Calculated mean nearest-neighbour distance and density for crystals of space group C2

We use MACE with MACE-MPA-0+D3(BJ) to calculate the mean nearest-neighbour distance and density of 9 crystals of space group C2. The table shows the results. The column for mean atomic mass needs no calculation, since the formula alone determines it. Whether all of these crystals can be made is a question these calculations do not answer, and some of them exist only on paper.

```json
[
  {"crystal": "Ge2SnO6", "mean nearest-neighbour distance (Å)": 1.782, "density (g/cm³)": 4.5, "mean atomic mass (u)": 40.0},
  {"crystal": "NaCuH2O2", "mean nearest-neighbour distance (Å)": 1.353, "density (g/cm³)": 2.9, "mean atomic mass (u)": 20.1},
  {"crystal": "KCuH2O2", "mean nearest-neighbour distance (Å)": 1.400, "density (g/cm³)": 2.6, "mean atomic mass (u)": 22.8},
  {"crystal": "RbCuH2O2", "mean nearest-neighbour distance (Å)": 1.414, "density (g/cm³)": 3.2, "mean atomic mass (u)": 30.5},
  {"crystal": "Zn2Sn2Sb3P", "mean nearest-neighbour distance (Å)": 2.508, "density (g/cm³)": 5.6, "mean atomic mass (u)": 95.6},
  {"crystal": "CsCuH2O2", "mean nearest-neighbour distance (Å)": 1.441, "density (g/cm³)": 3.5, "mean atomic mass (u)": 38.4},
  {"crystal": "LuInSi2O7", "mean nearest-neighbour distance (Å)": 1.733, "density (g/cm³)": 5.6, "mean atomic mass (u)": 41.6},
  {"crystal": "Zr3Hf3Ti2O16", "mean nearest-neighbour distance (Å)": 1.984, "density (g/cm³)": 7.2, "mean atomic mass (u)": 48.4},
  {"crystal": "LaLuSi2O7", "mean nearest-neighbour distance (Å)": 1.752, "density (g/cm³)": 5.4, "mean atomic mass (u)": 43.8}
]
```

The largest mean nearest-neighbour distance we find is that of Zn2Sn2Sb3P, 2.508 Å, and the smallest mean nearest-neighbour distance is that of NaCuH2O2, 1.353 Å. Crystals with a higher mean atomic mass tend to have a larger mean nearest-neighbour distance as well.

LuInSi2O7 does not follow this trend. Its mean atomic mass is higher than that of Ge2SnO6 (41.6 u against 40.0 u), but its mean nearest-neighbour distance is smaller (1.733 Å against 1.782 Å). The series NaCuH2O2 1.353 Å, KCuH2O2 1.400 Å, RbCuH2O2 1.414 Å, CsCuH2O2 1.441 Å replaces one element by the next one down its group, and each step raises the mean nearest-neighbour distance.